**Crystals that contain bismuth: band gaps**

Using VASP with r2SCAN+rVV10, we calculated the band gaps of 8 crystals that contain bismuth. The results are tabulated here. All structures had previously been relaxed at the PBE+D3(BJ) level. Unlike the other columns, the mean atomic mass comes from the formula alone.

| crystal | structure | mean atomic mass (u) | band gap (eV) |
|---|---|---|---|
| Al2BiPO8 | P222 | 35 | 1.9 |
| BiSbTeSe2 | C2/m | 123 | 0.4 |
| Bi2Se2S | R-3m | 122 | 0.4 |
| BiSb3Te3Se3 | R3m | 119 | 0.3 |
| Bi2SbAsTe3Se3 | Pm | 123 | 0.2 |
| BiSb3Se6 | R3m | 105 | 0.0 |
| BiSb2S3 | P3m1 | 91 | 0.0 |
| NbBiAs2Cl2 | P-6m2 | 87 | 0.0 |

Within this table, mean atomic mass gives little indication of band gap. Among the 5 crystals that contain antimony, the mean band gap is 0.2 eV. For all others it is 0.8 eV.

No conclusion on whether these crystals can be made follows from the calculations, and some have never been made.